## Films with (110) faces: electron affinity, minimum direct gap and ionisation energy

For a first look at films with (110) faces, the table shows the electron affinity, minimum direct gap and ionisation energy of 12 of them, as calculated with PBE+D3(BJ) in VASP 6.6.1. Keep in mind that the structures were first relaxed with PBEsol, and only then were the values calculated with another method.

| crystal | crystal structure | film | electron affinity (eV) | minimum direct gap (eV) | ionisation energy (eV) |
|---|---|---|---|---|---|
| CsRbCl2(110) | P4/mmm | 10.1 Å | 1.15 | 4.614 | 5.761 |
| TlCuSe2(110) | I-42d | 8.3 Å | 4.68 | 0.199 | 4.881 |
| C(110) | diamond | 3.8 Å, H-capped | 1.11 | 2.732 | 3.845 |
| CuCl(110) | – | 9 Å, Cl at the surface | 4.02 | 1.187 | 5.206 |
| SiO2(110) | I-42d | 7.1 Å | 4.46 | 3.678 | 8.102 |
| SiC(110) | zinc blende | 4.6 Å, H-capped | 2.55 | 2.852 | 5.247 |
| GeSn(110) | zinc blende | 8.6 Å, H-capped | 3.74 | 0.813 | 4.476 |
| Sn2SeS3(110) | Imm2 | 5.2 Å | 4.58 | 1.273 | 5.675 |
| GaAs(110) | zinc blende | 10.0 Å | 4.15 | 1.044 | 4.895 |
| LaH3(110) | Fm-3m | 11.7 Å | 1.79 | 0.678 | 2.465 |
| ZnTe(110) | zinc blende | 19.3 Å | 3.50 | 1.596 | 5.094 |
| CsI(110) | CsCl type | 6.4 Å | 1.47 | 3.523 | 4.994 |

The largest minimum direct gap belongs to CsRbCl2(110) (4.614 eV), and the smallest to TlCuSe2(110) (0.199 eV). There is a tendency here: a higher ionisation energy usually goes along with a larger minimum direct gap. Here is one case that does not fit: the ionisation energy is 5.675 eV for Sn2SeS3(110) and 4.994 eV for CsI(110), while the minimum direct gap is 1.273 eV for Sn2SeS3(110) and 3.523 eV for CsI(110), so Sn2SeS3(110) has the smaller minimum direct gap of the two. For CsRbCl2(110), the ionisation energy is 5.761 eV and the minimum direct gap is 4.614 eV. For Sn2SeS3(110), the ionisation energy is close at 5.675 eV, but the minimum direct gap is clearly different at 1.273 eV.